### Table of maximum atomic spin moment and maximum gap near the Fermi level for point defects in crystals that contain oxygen

Using ABINIT with PBEsol, I obtained maximum atomic spin moment and maximum gap near the Fermi level for 7 point defects in crystals that contain oxygen. These are listed in the table.

| crystal | crystal structure | defect | max. spin moment of an atom (μB) | max. gap near the Fermi level (eV) |
|---|---|---|---|---|
| SiGe2SnO8 | C2 | Sb-doped, cell of 24 atoms | 0.2 | 1.6 |
| Ba2ZrO4 | I4/mmm | Sb-doped, cell of 35 atoms | 0.3 | 2.5 |
| SiCO4 | C222_1 | B-doped, cell of 24 atoms | 0.2 | 6.3 |
| Al4Bi2O9 | Pbam | Bi vacancy, cell of 29 atoms | 0.5 | 3.0 |
| HfO2 | P2_1/c | 6.25% N | 0.3 | 3.2 |
| AlGaO3 | R32 | Ge-doped, cell of 40 atoms | 0.3 | 3.0 |
| ScAl3O6 | R3 | Al vacancy (site 3 of 3), cell of 39 atoms | 0.3 | 4.7 |

In this table, knowing the maximum gap near the Fermi level of a crystal tells me little about its maximum atomic spin moment. The largest maximum gap near the Fermi level in the table belongs to B-doped SiCO4 (6.3 eV), the smallest to Sb-doped SiGe2SnO8 (1.6 eV).